Calculated density of states near the Fermi level, formation energy and maximum atomic spin moment of crystals of space group P2/m that contain iron

The table lists density of states near the Fermi level, formation energy and maximum atomic spin moment for 9 crystals of space group P2/m that contain iron. All values were calculated with PBEsol in VASP.

```
crystal	DOS within 0.2 eV of the Fermi level (states/eV per atom)	formation energy (eV/atom)	max. spin moment of an atom (μB)
MnFe4Pd5	0.700	-0.029	3.6
MnFe4Pt5	0.769	-0.202	3.4
MnFe3NiPt3	0.761	-0.154	3.3
Fe3CoNiPt3	0.758	-0.126	2.8
MnFe4Ni5	0.874	-0.024	2.5
FeCo3	1.032	0.034	2.5
MnFe3	1.081	0.049	2.1
FeNiP4	0.196	-0.557	0.6
MnFeB8	0.192	-0.282	0.5
```

At 1.081 states/eV per atom, the density of states near the Fermi level of MnFe3 is the highest here. The density of states near the Fermi level of MnFeB8, 0.192 states/eV per atom, is the lowest. A higher formation energy goes with a higher density of states near the Fermi level in most cases here. One exception is MnFe4Pd5 against MnFe4Pt5. MnFe4Pd5 has the higher formation energy (−0.029 eV/atom against −0.202 eV/atom), but its density of states near the Fermi level is lower: 0.700 states/eV per atom against 0.769 states/eV per atom. Going down the group in MnFe4Ni5 0.874 states/eV per atom, MnFe4Pd5 0.700 states/eV per atom, MnFe4Pt5 0.769 states/eV per atom, the density of states near the Fermi level does not change in one direction throughout.